## Point defects in crystals that contain ruthenium compared by distance to the site's neighbours, change in volume per atom, maximum atomic spin moment and density of states near the Fermi level

Using PBE in the unnamed plane-wave code, distance to the site's neighbours, change in volume per atom, maximum atomic spin moment and density of states near the Fermi level were calculated for 14 point defects in crystals that contain ruthenium, and the table gives the results.

```
crystal      crystal structure                                                              defect  mean distance to neighbours (Å)  change in volume (%)  max. spin moment of an atom (μB)  DOS within 0.4 eV of the Fermi level (states/eV per atom)
Sr2HfRuO6                 C2/m                                          La-doped, cell of 40 atoms                             2.81                 0.107                               1.0                                                       0.32
TaAlRu2                 P4/mmm                                          Mo-doped, cell of 32 atoms                             2.70                -0.557                               0.4                                                       0.34
Al6CoRh3Ru2               Pmmm                                                            8.33% Fe                             2.58                -0.299                               1.7                                                       0.36
Al7Ni6Ru                P4/mmm                                                            8.33% Fe                             2.68                -0.099                               0.9                                                       0.48
Al4CuRu                 P4/nmm                                          Mn-doped, cell of 24 atoms                             2.55                 0.193                               2.4                                                       0.50
TiRuO4                    Cmmm                                          Ta-doped, cell of 24 atoms                             2.00                 1.562                               0.7                                                       0.51
Co3RuSi4                    R3                                                            6.25% Bi                             2.75                 4.087                               0.3                                                       0.51
PtRu11                    Pmm2                                                            9.09% Fe                             2.68                -1.169                               2.3                                                       0.95
PtRu2                     Immm                                          Mn-doped, cell of 27 atoms                             2.72                -0.284                               2.8                                                       0.96
NiRu3                    P-6m2  Fe-doped, +1% biaxial strain in the (0001) plane, cell of 36 atoms                             2.66                 0.139                               2.6                                                       1.06
CoIrRu2                   P3m1                                                            5.56% Au                             2.72                 0.693                               1.8                                                       1.08
Pd3Ru3Re2                 C2/m                                          Fe-doped, cell of 32 atoms                             2.72                -0.377                               2.5                                                       1.09
TaNbCoRu5                 Immm                                          Mn-doped, cell of 32 atoms                             2.64                -1.116                               1.6                                                       1.12
Co2Ni2Ru                  R-3m                                                              25% Mn                             2.54                -0.078                               1.8                                                       1.33
```

The distance to the site's neighbours is largest for La-doped Sr2HfRuO6 (2.81 Å) and smallest for Ta-doped TiRuO4 (2.00 Å). No clear link between the density of states near the Fermi level and the distance to the site's neighbours can be seen here.